For 10 crystals of three elements, volume per atom and density were calculated with MACE-MPA-0+D3(BJ), using MACE. The results are collected below. Unlike the other values, the mean atomic mass comes directly from the formula.

```
crystal   structure  mean atomic mass (u)  volume per atom (Å³)  density (g/cm³)
HfPbO3         Cmcm                    87                  14.0           10.305
LaInO3         Pnma                    60                  14.1            7.092
InCuSe2       I-42d                    84                  24.4            5.722
Sn2Se3S       P-3m1                    84                  25.0            5.612
In4Te3S          Pm                   109                  33.4            5.436
GeSnS4      P-42_1m                    53                  21.3            4.157
Ca3As2O8       R-3m                    31                  12.8            3.972
KCuO         I4/mmm                    40                  19.5            3.372
Ti2N2O       Cmc2_1                    28                  16.0            2.903
CaBrCl         P2/m                    52                  29.9            2.881
```

Crystals with higher densities mostly have higher mean atomic masses as well. Compare LaInO3 and In4Te3S. With 7.092 g/cm³, the density of LaInO3 is higher than the 5.436 g/cm³ of In4Te3S, yet its mean atomic mass, 60 u, is lower than 109 u.

Density is mean atomic mass over volume per atom. For In4Te3S, the volume per atom is 33.4 Å³, against 14.1 Å³ for LaInO3. This is why In4Te3S is the less dense of the two, even though its atoms are heavier. A further case is Ca3As2O8 against CaBrCl. Although Ca3As2O8 has the higher density (3.972 g/cm³ versus 2.881 g/cm³), its mean atomic mass is lower, at 31 u compared with 52 u for CaBrCl. The lower density of CaBrCl comes from the room its atoms take up. Each occupies 29.9 Å³ on average, against 12.8 Å³ in Ca3As2O8. This more than offsets the heavier atoms of CaBrCl, because density is mean atomic mass over volume per atom. The density ranges from 2.881 g/cm³ for CaBrCl to 10.305 g/cm³ for HfPbO3.